Below are the longitudinal speed of sound, bulk modulus, heat capacity at 300 K and mean nearest-neighbour distance of 8 crystals that contain aluminium. The calculations used PET-OMAD-S as implemented in UPET.

```
crystal,longitudinal speed of sound (km/s),bulk modulus (GPa),isobaric heat capacity at 300 K (J/(K·mol of atoms)),mean nearest-neighbour distance (Å)
Al3Co2Rh (P-3m1),6.712,184.14,22.14,2.455
Al2Ru (Fddd),6.842,165.32,21.83,2.565
InAlN2 (I-42d),6.866,162.47,17.71,1.966
LiAl2Rh (Heusler),6.113,116.14,21.84,2.588
Al2Mo (P4/mmm),6.428,111.64,22.24,2.643
ScAl2 (cubic Laves),7.218,80.20,22.75,2.814
LiScAl6 (Fm-3m),7.295,71.77,22.76,2.862
AlInSbAs (P3m1),4.157,51.64,23.37,2.560
```

- Of all entries, Al3Co2Rh has the highest bulk modulus (184.14 GPa) and AlInSbAs the lowest bulk modulus (51.64 GPa).
- Crystals with a higher heat capacity at 300 K mostly have a lower bulk modulus.
- Al3Co2Rh and InAlN2 go against this tendency. Al3Co2Rh has the higher heat capacity at 300 K (22.14 J/(K·mol of atoms) against 17.71 J/(K·mol of atoms)), yet its bulk modulus is higher: 184.14 GPa against 162.47 GPa.
- The heat capacity at 300 K hardly separates Al3Co2Rh (22.14 J/(K·mol of atoms)) from Al2Mo (22.24 J/(K·mol of atoms)). Their bulk moduli, 184.14 GPa and 111.64 GPa, are clearly apart.